Listed below are the maximum atomic spin moment and maximum gap near the Fermi level of 8 point defects in crystals that contain nitrogen, as calculated in SIESTA with PBE. The crystal structures used in these calculations had previously been relaxed with PBEsol.

| crystal | crystal structure | defect | max. spin moment of an atom (μB) | max. gap near the Fermi level (eV) |
|---|---|---|---|---|
| Al5InN6 | P2/m | Al vacancy (site 2 of 3), cell of 23 atoms | 0.162 | 2.939 |
| CaGeN2 | I-42d | B-doped, cell of 32 atoms | 0.145 | 2.908 |
| SiGeSnN4 | Cc | In-doped, cell of 28 atoms | 0.163 | 1.557 |
| Mg2SiSnN4 | I-4 | Mg vacancy (site 1 of 2), cell of 31 atoms | 0.460 | 1.542 |
| Si2GeN4 | Pm | Se-doped, cell of 28 atoms | 0.243 | 1.433 |
| ScAl5N6 | Cm | N vacancy (site 2 of 6), cell of 35 atoms | 0.238 | 1.109 |
| ScAlN2 | P3m1 | Si-doped, cell of 36 atoms | 0.500 | 1.078 |
| Ge3N4 | P31c | N interstitial, cell of 29 atoms | 0.428 | 0.754 |

Crystals with a larger maximum atomic spin moment tend to have a smaller maximum gap near the Fermi level, although the relation is not strict. Compared with the N vacancy in ScAl5N6, the Mg vacancy in Mg2SiSnN4 has the larger maximum atomic spin moment (0.460 μB against 0.238 μB) and nevertheless the larger maximum gap near the Fermi level (1.542 eV against 1.109 eV), contrary to the tendency. The Al vacancy in Al5InN6 and In-doped SiGeSnN4 have nearly the same maximum atomic spin moment (0.162 μB and 0.163 μB), yet their maximum gap near the Fermi level differs clearly (2.939 eV against 1.557 eV). The largest maximum atomic spin moment in the table belongs to Si-doped ScAlN2, at 0.500 μB, while the smallest is that of B-doped CaGeN2, at 0.145 μB.